Point defects in crystals that contain carbon: maximum gap near the Fermi level, outward shift of the neighbours and defect formation energy

The table holds 7 point defects in crystals that contain carbon. It lists their maximum gap near the Fermi level, outward shift of the neighbours and defect formation energy. VASP 6.6.1 was used to compute these with PBE.

```
crystal	crystal structure	defect	max. gap near the Fermi level (eV)	mean outward shift of neighbours (Å)	defect formation energy (eV)
Si4SnC5	R3m	C vacancy (site 4 of 5), cell of 29 atoms	1.3	-0.027	0.0
SiC2	P3m1	C vacancy (site 1 of 4), −1.2% biaxial strain in the (0001) plane, cell of 23 atoms	0.3	0.214	1.8
Na2CO3	C2/m	O vacancy (site 1 of 2), cell of 35 atoms	2.9	-0.230	4.5
TiSiC2	P3m1	C-on-Si antisite (site 1 of 2), cell of 32 atoms	1.0	-0.198	4.6
Cs2CdFeC6N6	Fm-3m	N vacancy, cell of 31 atoms	1.8	-0.355	4.7
SiC	R3m	Si vacancy (site 1 of 5), cell of 39 atoms	0.7	0.263	6.2
Si7SnC8	Pm	Si vacancy (site 4 of 7), cell of 31 atoms	1.1	0.251	6.6
```

The outward shift of the neighbours ranges from -0.355 Å to 0.263 Å. The low end is the N vacancy in Cs2CdFeC6N6. The high end is the Si vacancy in SiC. Crystals with a larger maximum gap near the Fermi level mostly have a smaller outward shift of the neighbours. This is a tendency, not a strict rule. An exception: the C vacancy in Si4SnC5 has a maximum gap near the Fermi level of 1.3 eV, above the 1.0 eV of the C-on-Si antisite in TiSiC2. Its outward shift of the neighbours, -0.027 Å, is larger than the -0.198 Å of the C-on-Si antisite in TiSiC2.